This exercise uses 18 crystals that contain manganese. Their formation energy and net spin moment per atom come from calculations with PBE in VASP.

\begin{tabular}{lrr}
\hline
crystal & formation energy (eV/atom) & net moment per atom (μB) \\
\hline
Mn4NiP (Pccm) & -0.043 & 0.0 \\
Mn2Rh2Pb3Sb (Pm) & 0.020 & 0.0 \\
MnPd3Rh3P4 (Amm2) & -0.528 & 0.0 \\
MgMnTe2 (P-4m2) & -0.510 & 0.0 \\
Mn3IrGe (P2\_12\_12\_1) & -0.113 & 0.0 \\
Ba2CaMnP3 (Cmce) & -0.908 & 0.0 \\
VMn11B2C2 (Amm2) & -0.169 & 0.2 \\
Zr2MnAs2 (P6\_3/mmc) & -0.776 & 0.2 \\
MnCrGe (Ima2) & 0.019 & 0.2 \\
Mg8Mn2Zn3C4 (Cmmm) & 0.418 & 0.2 \\
MnHg2ReO6 (Fm-3m) & -0.904 & 0.4 \\
Mn22WB6 (F-43m) & -0.223 & 0.6 \\
Mn3SnC (Pm-3m) & -0.061 & 0.6 \\
TiMnAsP (P3m1) & -0.702 & 0.7 \\
HfMn6Si6 (P6/mmm) & -0.475 & 0.8 \\
Mn2Sn2Pb (Cmce) & 0.193 & 1.3 \\
Mn6GaAuC2 (P4/mmm) & -0.106 & 1.4 \\
Mn2NiCuSb2 (R3m) & -0.064 & 1.5 \\
\hline
\end{tabular}

Compare the net spin moment per atom with the formation energy. No clear pattern appears. On average, the formation energy is 0.020 eV/atom for the crystals that contain carbon, of which there are 4. It is -0.358 eV/atom for the rest.